# Films that contain tellurium: calculated ionisation energy, electron affinity and minimum direct gap

I calculated the ionisation energy, electron affinity and minimum direct gap of 10 films that contain tellurium with r2SCAN in VASP and list the results in the table below. The structures used here had been relaxed beforehand with PBEsol, a different method.

| crystal | crystal structure | film | ionisation energy (eV) | electron affinity (eV) | minimum direct gap (eV) |
|---|---|---|---|---|---|
| ZnTe(11-20) | wurtzite | 8.6 Å | 5.59 | 2.969 | 2.689 |
| Zn4TeS3(11-20) | P3m1 | 5.9 Å | 5.90 | 3.335 | 2.605 |
| MgCd4Te3Se2(100) | I-4m2 | 9.0 Å | 5.61 | 3.739 | 1.871 |
| Bi2Sb2Te3S3(010) | Cm | 4.1 Å | 5.18 | 3.484 | 1.712 |
| Zn3Hg2Te5(100) | I-4m2 | 8.8 Å | 5.14 | 3.881 | 1.255 |
| LiSbTe2(10-10) | P-3m1 | 14.8 Å | 5.05 | 4.047 | 1.169 |
| Ge3TeSeS(010) | Cm | 9.9 Å | 4.83 | 4.098 | 0.783 |
| BiSbTe4(010) | C2/m | 4.6 Å | 4.09 | 3.546 | 0.562 |
| SnTe(001) | rock salt | 18.9 Å | 4.03 | 3.610 | 0.423 |
| TeSe2(10-11) | – | 10 Å, Se at the surface | 5.15 | 4.810 | 0.345 |

In terms of minimum direct gap, ZnTe(11-20) (2.689 eV) and TeSe2(10-11) (0.345 eV) mark the two ends of the set. In general, the minimum direct gap is larger where the ionisation energy is higher, although the trend is not strict.

Compare TeSe2(10-11) and Ge3TeSeS(010). The ionisation energy of TeSe2(10-11) is higher (5.15 eV against 4.83 eV), but its minimum direct gap is smaller (0.345 eV against 0.783 eV), contrary to the tendency. For Bi2Sb2Te3S3(010) and TeSe2(10-11), the minimum direct gaps (1.712 eV and 0.345 eV) differ clearly, although the ionisation energies (5.18 eV and 5.15 eV) are nearly the same. I find a mean minimum direct gap of 2.183 eV for the 3 crystals that contain zinc, and of 0.981 eV for all others.